We calculated the Fermi velocity and density of states near the Fermi level of 9 crystals of space group I4/mmm with HSE06, running the calculations in the unnamed plane-wave code. The table gathers the results. The structures used here were relaxed beforehand with r2SCAN, another method. The mean atomic mass was not calculated in the usual sense. You can get it from the formula alone.

```json
[
  {"crystal": "TaAu2", "mean Fermi velocity (×10⁵ m/s)": 5.14, "mean atomic mass (u)": 191.6, "DOS within 0.2 eV of the Fermi level (states/eV per atom)": 0.47},
  {"crystal": "Pt2Sn", "mean Fermi velocity (×10⁵ m/s)": 12.40, "mean atomic mass (u)": 169.6, "DOS within 0.2 eV of the Fermi level (states/eV per atom)": 0.29},
  {"crystal": "Pt2Ge", "mean Fermi velocity (×10⁵ m/s)": 12.50, "mean atomic mass (u)": 154.3, "DOS within 0.2 eV of the Fermi level (states/eV per atom)": 0.22},
  {"crystal": "Pt2Si", "mean Fermi velocity (×10⁵ m/s)": 12.47, "mean atomic mass (u)": 139.4, "DOS within 0.2 eV of the Fermi level (states/eV per atom)": 0.21},
  {"crystal": "CuAg3", "mean Fermi velocity (×10⁵ m/s)": 15.01, "mean atomic mass (u)": 96.8, "DOS within 0.2 eV of the Fermi level (states/eV per atom)": 0.24},
  {"crystal": "Ni3Sn", "mean Fermi velocity (×10⁵ m/s)": 6.97, "mean atomic mass (u)": 73.7, "DOS within 0.2 eV of the Fermi level (states/eV per atom)": 0.36},
  {"crystal": "Si3Sn", "mean Fermi velocity (×10⁵ m/s)": 14.67, "mean atomic mass (u)": 50.7, "DOS within 0.2 eV of the Fermi level (states/eV per atom)": 0.43},
  {"crystal": "Mn2Al", "mean Fermi velocity (×10⁵ m/s)": 3.18, "mean atomic mass (u)": 45.6, "DOS within 0.2 eV of the Fermi level (states/eV per atom)": 0.75},
  {"crystal": "Cr2Al", "mean Fermi velocity (×10⁵ m/s)": 4.86, "mean atomic mass (u)": 43.7, "DOS within 0.2 eV of the Fermi level (states/eV per atom)": 0.47}
]
```

Scanning the Fermi velocity column, you will find the largest value for CuAg3, at 15.01 ×10⁵ m/s, and the smallest for Mn2Al, at 3.18 ×10⁵ m/s. Sort the rows by density of states near the Fermi level and the Fermi velocity mostly drops as you go, so a higher density of states near the Fermi level usually means a lower Fermi velocity. CuAg3 and Pt2Si run against this tendency. CuAg3 has the higher density of states near the Fermi level of the two (0.24 states/eV per atom and 0.21 states/eV per atom), while its Fermi velocity is higher (15.01 ×10⁵ m/s and 12.47 ×10⁵ m/s). A mean Fermi velocity of 12.46 ×10⁵ m/s for the 3 crystals that contain platinum stands against 8.30 ×10⁵ m/s for all the others.